# Calculated ionisation energy, minimum direct gap and electron affinity for films that contain oxygen

For this table I ran VASP with r2SCAN+D4 on 12 films that contain oxygen and took their ionisation energy, minimum direct gap and electron affinity from the output. The structures themselves come from an earlier relaxation with r2SCAN.

| crystal | crystal structure | film | ionisation energy (eV) | minimum direct gap (eV) | electron affinity (eV) |
|---|---|---|---|---|---|
| Cs2O(11-20) | R-3m | 4.1 Å | 1.945 | 1.04 | 0.90 |
| LaCuSeO(100) | P4/nmm | 8.0 Å | 3.635 | 1.77 | 1.88 |
| LiInSi2O6(001) | C2/c | 5.1 Å | 6.229 | 1.83 | 4.40 |
| LaSO(110) | Cmce | 10.7 Å | 3.812 | 2.34 | 1.60 |
| MgSb2O6(100) | P4_2/mnm | 7.0 Å | 8.555 | 2.37 | 6.19 |
| MgO(110) | rock salt | 14.9 Å | 4.831 | 2.72 | 2.11 |
| NaHO(010) | P2_1/m | 5.1 Å | 4.426 | 3.09 | 1.35 |
| LaCO(010) | C2/m | 7.9 Å | 4.745 | 3.37 | 1.51 |
| BaMgC2O6(11-20) | R-3m | 10.1 Å | 6.877 | 4.50 | 2.43 |
| SrSO3(010) | P2_1/m | 10.5 Å | 6.022 | 4.54 | 1.49 |
| SiO2(110) | rutile | 11.9 Å | 8.338 | 4.80 | 3.54 |
| Li2SiO3(110) | Cmc2_1 | 13.7 Å | 7.128 | 5.33 | 2.01 |

Where the electron affinity is larger, the ionisation energy is mostly higher as well. LaCuSeO(100) and SrSO3(010) don't fit the trend. Although LaCuSeO(100) has the larger electron affinity (1.88 eV versus 1.49 eV), its ionisation energy is lower: 3.635 eV against 6.022 eV.

I averaged the electron affinity separately: 3.58 eV for the 3 crystals that contain magnesium, and 2.08 eV for the rest. The electron affinity ranges from 0.90 eV for Cs2O(11-20) up to 6.19 eV for MgSb2O6(100).